The table lists the formation energy and density of 10 crystals of space group Cmcm, calculated with PBEsol in VASP.

| crystal | formation energy (eV/atom) | density (g/cm³) |
|---|---|---|
| CaZrO3 | -3.39 | 4.597 |
| CaCoSeO | -1.35 | 5.198 |
| Ca2AuN | -0.84 | 6.303 |
| Ca2AuP | -0.84 | 5.006 |
| Ca2InN | -0.78 | 4.059 |
| RbClO4 | -0.76 | 2.608 |
| Hf3AlC | -0.64 | 11.249 |
| BaSn2S3 | -0.60 | 4.477 |
| NaAgS | -0.57 | 4.369 |
| GaIn2Sb3 | 0.12 | 5.965 |

Of all entries, GaIn2Sb3 has the highest formation energy (0.12 eV/atom) and CaZrO3 the lowest (-3.39 eV/atom). Here the density says little about the formation energy.